The table lists maximum shift of a host atom and outward shift of the neighbours for 18 point defects in crystals that contain rhodium, all calculated with SevenNet-0 in SevenNet 0.13.0.

```
crystal    crystal structure                                                                defect  max. shift of a host atom (Å)  mean outward shift of neighbours (Å)
Y2ZnRh                P4/mmm                                          Rh vacancy, cell of 31 atoms                           0.11                                  0.03
RhO2                P4_2/mnm                                          Rh vacancy, cell of 23 atoms                           0.12                                  0.10
Ga2Rh5As                Pbam                                   Rh-on-Ga antisite, cell of 32 atoms                           0.16                                  0.04
NaRhO2                  R-3m                                          Na vacancy, cell of 27 atoms                           0.07                                  0.06
Al4CuRh                 I422                                   Al-on-Cu antisite, cell of 24 atoms                           0.09                                  0.04
CuRhO2                  R-3m   O vacancy, +3% biaxial strain in the (0001) plane, cell of 27 atoms                           0.42                                 -0.28
Rh2Bi           antifluorite                                          Bi vacancy, cell of 23 atoms                           1.06                                 -0.51
SrRh2            cubic Laves                                          Sr vacancy, cell of 23 atoms                           0.53                                 -0.05
ThGaRh                 P-62m           Th-on-Rh antisite (next to 6 Ga and 3 Th), cell of 27 atoms                           0.29                                  0.16
CuRh2Se4              spinel                                   Rh-on-Cu antisite, cell of 28 atoms                           0.02                                 -0.01
RhRu                    R-3m                                          Ru vacancy, cell of 31 atoms                           0.07                                 -0.05
Rh3Si2                 P-3m1  Si vacancy, −1% biaxial strain in the (0001) plane, cell of 29 atoms                           0.14                                 -0.03
MgZnRh4O8              F-43m                                   Mg-on-Rh antisite, cell of 28 atoms                           0.07                                  0.02
CoRh                    R-3m                                   Co-on-Rh antisite, cell of 32 atoms                           0.04                                 -0.03
Al5Rh2              P6_3/mmc                  Al vacancy (next to 4 Al and 3 Rh), cell of 27 atoms                           0.14                                 -0.04
Rh2O3                   R-3c                                          Rh vacancy, cell of 39 atoms                           0.19                                  0.18
RhRu3                  P-6m2                                          Rh vacancy, cell of 35 atoms                           0.10                                 -0.07
Al2Rh                 P4/mmm                                          Rh vacancy, cell of 23 atoms                           0.06                                 -0.05
```

The largest outward shift of the neighbours was found for the Rh vacancy in Rh2O3, at 0.18 Å. The smallest outward shift of the neighbours was that of the Bi vacancy in Rh2Bi, at -0.51 Å. In this set, outward shift of the neighbours and maximum shift of a host atom appeared unrelated.